## Density, mean nearest-neighbour distance, formation energy and density of states near the Fermi level for a set of crystals that contain copper

We ran PBEsol calculations in VASP for 6 crystals that contain copper and report their density, mean nearest-neighbour distance, formation energy and density of states near the Fermi level in the following table.

| crystal | structure | density (g/cm³) | mean nearest-neighbour distance (Å) | formation energy (eV/atom) | DOS within 0.2 eV of the Fermi level (states/eV per atom) |
|---|---|---|---|---|---|
| CuPbH3 | cubic perovskite | 8.94 | 2.0061 | 0.3158 | 0.2 |
| AlCu2Ir | R3m | 11.35 | 2.4633 | -0.2330 | 0.5 |
| AlCu2AgTe4 | I-42m | 5.95 | 2.5645 | -0.1249 | 0.6 |
| Al3NiCuRu | Amm2 | 6.48 | 2.4551 | -0.3652 | 0.5 |
| Cu5AgSn2 | Pmm2 | 9.41 | 2.6378 | -0.0021 | 0.2 |
| Cu3Sn | P-6m2 | 8.53 | 2.5440 | 0.2949 | 0.4 |

As a rule, the density of states near the Fermi level tends to be lower where the formation energy is higher. An example that does not fit is AlCu2AgTe4, whose formation energy (-0.1249 eV/atom) is higher than that of Al3NiCuRu (-0.3652 eV/atom), although its density of states near the Fermi level (0.6 states/eV per atom) is higher than that of Al3NiCuRu (0.5 states/eV per atom). Splitting the table helps here: 3 crystals contain aluminium, with a mean density of states near the Fermi level of 0.5 states/eV per atom, while the other crystals average 0.3 states/eV per atom.